The change in volume per atom, substitution energy and distance to the site's neighbours given below for 6 silicon-doped crystals come from calculations with LDA in Quantum ESPRESSO 7.5.

| crystal | crystal structure | defect | change in volume (%) | substitution energy (eV) | mean distance to neighbours (Å) |
|---|---|---|---|---|---|
| GaInN2 | P3m1 | Si-doped, +0.75% biaxial strain in the (0001) plane, cell of 36 atoms | 2.7 | 5.067 | 2.34 |
| AlCuSe2 | I-42d | Si-doped, cell of 32 atoms | 0.4 | 2.407 | 2.44 |
| Al4Ga2As5P | P3m1 | Si-doped, cell of 36 atoms | 0.0 | 2.035 | 2.39 |
| Al2SbAs | R3m | Si-doped, cell of 28 atoms | 0.0 | 1.761 | 2.52 |
| AlGaIn2As4 | R3m | Si-doped, cell of 32 atoms | 0.2 | 1.148 | 2.43 |
| Ti4AlInC2 | P-6m2 | Si-doped, cell of 32 atoms | −1.0 | −0.553 | 2.91 |

Si-doped GaInN2 stands out with the largest change in volume per atom, 2.7 %, whereas the smallest value, −1.0 %, is found for Si-doped Ti4AlInC2. On the whole, crystals with a larger change in volume per atom also tend to have a higher substitution energy, although the trend is not without exceptions. A counterexample is Si-doped AlGaIn2As4, whose change in volume per atom (0.2 %) is larger than that of Si-doped Al4Ga2As5P (0.0 %) but whose substitution energy (1.148 eV) is lower than the value for Si-doped Al4Ga2As5P (2.035 eV). The mean change in volume per atom is 1.0 % among the 3 crystals that contain gallium and −0.2 % among those that do not. All defects are taken as neutral, with energies referred to atoms exchanged with the pure elements.